Using vdW-DF-cx in SIESTA, I worked out the maximum zone-centre phonon frequency without LO shift and volume per atom for 9 crystals of four elements, and these calculated values make up the table below. The mean atomic mass was not calculated but simply worked out from each formula.

| crystal | mean atomic mass (u) | max. phonon at Γ, no LO shift (cm⁻¹) | volume per atom (Å³) |
|---|---|---|---|
| HgPbTeSe (R3m) | 154 | 151 | 36.82 |
| ZnHgTeSe (R3m) | 118 | 210 | 29.34 |
| CaZnTeSe (R3m) | 78 | 237 | 31.48 |
| MgZnTeSe (R3m) | 74 | 279 | 27.63 |
| AlAgPCl (R3m) | 50 | 398 | 19.39 |
| VInP2Br2 (P-6m2) | 65 | 433 | 23.08 |
| AlAsPN (P-6m2) | 37 | 462 | 16.76 |
| ScGaCu2O4 (P-3m1) | 38 | 737 | 11.93 |
| GaBSbN (P-6m2) | 54 | 893 | 17.67 |

In most cases a larger volume per atom goes with a higher mean atomic mass. CaZnTeSe goes against this. Its volume per atom is larger than that of ZnHgTeSe (31.48 Å³ against 29.34 Å³), yet its mean atomic mass is lower (78 u against 118 u). Of the crystals in the table, HgPbTeSe has the largest volume per atom (36.82 Å³) and ScGaCu2O4 has the smallest volume per atom (11.93 Å³).